Calculated mean nearest-neighbour distance and formation energy for crystals that contain nitrogen

For 12 crystals that contain nitrogen, the mean nearest-neighbour distance and formation energy below were calculated with AM05 in Quantum ESPRESSO. The mean atomic mass is not a calculated result but follows from the formula.

| crystal | mean atomic mass (u) | mean nearest-neighbour distance (Å) | formation energy (eV/atom) |
|---|---|---|---|
| Ti2N (CdI2 type) | 37 | 2.070 | -1.366 |
| Hf2N (CdI2 type) | 124 | 2.238 | -1.307 |
| TaNb3N4 (P-6m2) | 64 | 2.189 | -1.228 |
| Si3N4 (P6_3/m) | 20 | 1.739 | -1.149 |
| Si3N4 (Fd-3m) | 20 | 1.808 | -1.075 |
| CaCN2 (R-3m) | 20 | 1.543 | -0.873 |
| YGaN2 (P-4m2) | 47 | 2.068 | -0.791 |
| ZrMoCN (P4/mmm) | 53 | 2.202 | -0.778 |
| Al2PN (P3m1) | 25 | 2.027 | -0.608 |
| NbMoCN (P3m1) | 54 | 2.186 | -0.505 |
| KN3 (R-3m) | 20 | 1.610 | -0.169 |
| InN (rock salt) | 64 | 2.327 | 0.224 |

Across these entries, mean atomic mass and formation energy vary without a clear connection. The highest formation energy belongs to InN, the lowest to Ti2N.